### Exercise on crystals that contain tellurium: density, formation energy and volume per atom

For this exercise we calculated the density, formation energy and volume per atom of 14 crystals that contain tellurium with LDA, using CP2K 2026.2, and collected the results in the table. Unlike the other values, the mean atomic mass needs no calculation beyond the formula. Not all of these crystals need be possible to make. The calculations do not settle that question, and some entries exist only on paper.

```
crystal	structure	density (g/cm³)	formation energy (eV/atom)	volume per atom (Å³)	mean atomic mass (u)
Bi6Te5Se	P3m1	8.437	-0.199	32.32	164.24
MoTeSe	Pm	7.401	-0.362	22.63	100.84
HgCdTe2	R3m	6.987	-0.258	33.76	142.05
ScBiTeSe2	R3m	6.748	-0.874	26.55	107.90
BiSbTeS2	P2/m	6.614	-0.218	26.24	104.49
ZnTe2C	R3m	6.571	0.782	21.01	83.15
Zr2TiSnTe8	P2/m	6.551	-0.647	28.93	114.15
GeSnSb4Te5S3	Cm	5.997	-0.170	27.94	100.90
Cd5Te4S	Imm2	5.825	-0.414	31.49	110.45
Zn6CdTe4Se3	R3m	5.773	-0.483	25.72	89.43
ZrSnTe4	I-4	5.651	-0.237	35.28	120.06
GaInTeSe	Pm	5.648	-0.393	28.75	97.78
ScAlTe2H2	Pmm2	5.446	-0.496	16.73	54.86
Sc6CoTe2	P-62m	5.340	-0.756	20.17	64.87
```

The volume per atom is largest for ZrSnTe4, at 35.28 Å³, and smallest for ScAlTe2H2, at 16.73 Å³. Compare the mean atomic mass with the volume per atom: where one is higher, the other is usually larger too. Compare BiSbTeS2 with GaInTeSe. Although BiSbTeS2 has the higher mean atomic mass of the two (104.49 u against 97.78 u), its volume per atom of 26.24 Å³ is smaller than the 28.75 Å³ of GaInTeSe. If we take only the 3 crystals that contain scandium, we find a mean volume per atom of 21.15 Å³, compared with 28.55 Å³ for all others.